**Band gaps of crystals that contain selenium**

Below are the band gaps for 9 crystals that contain selenium, calculated with PBE+D2 as implemented in ABINIT. These calculations start from structures that had already been relaxed with rev-vdW-DF2. The mean atomic mass given in the table is derived from the formula alone.

```
crystal      structure  band gap (eV)  mean atomic mass (u)
MoTeSe          P6_3mc          0.642                100.84
MoTeSe           P-6m2          0.525                100.84
Ge5Sn3TeSe7         Pm          0.546                 87.48
Sn2SeS          Pmc2_1          0.584                 87.11
GeSe              Pnma          0.630                 75.80
GeSe         rock salt          0.000                 75.80
Zn2GeSe3          P3m1          0.894                 73.38
Ge2SeS          Pmc2_1          0.910                 64.07
SiSnSe2F2       Pmn2_1          1.202                 57.12
```

There is a general tendency for the mean atomic mass to be lower where the band gap is larger, with some exceptions. This does not hold for MoTeSe (P6_3mc) and GeSe (rock salt): the band gap of MoTeSe (P6_3mc) is larger (0.642 eV compared with 0.000 eV), but its mean atomic mass is higher, 100.84 u against 75.80 u. MoTeSe (P6_3mc) and GeSe (Pnma) have nearly the same band gap (0.642 eV and 0.630 eV), yet their mean atomic mass differs clearly, at 100.84 u and 75.80 u.